The table below lists the substitution energy and change in volume per atom of 8 manganese-doped crystals, all calculated with PBE in GPAW 26.7.0.

```
crystal,crystal structure,defect,substitution energy (eV),change in volume (%)
MgFeB4,P6/mmm,"Mn-doped, cell of 24 atoms",-0.01,-2.879
Mo,bcc,"Mn-doped, cell of 32 atoms",0.41,-0.585
ZnCd2S3,P3m1,"Mn-doped, cell of 24 atoms",0.45,0.504
GaInCu2S4,I-4,"Mn-doped, cell of 32 atoms",0.64,1.454
Ge5Sn,P3m1,"Mn-doped, cell of 24 atoms",1.20,-2.729
Ge,P6_3/mmc,"Mn-doped, cell of 32 atoms",1.56,-0.408
LiH,rock salt,"Mn-doped, cell of 54 atoms",1.67,-1.617
SiGe,zinc blende,"Mn-doped, cell of 32 atoms",1.87,0.381
```

If you compare the substitution energy with the change in volume per atom, you will not find a consistent pattern in this table. Each defect is neutral, and its energy is given relative to atoms exchanged with the pure elements.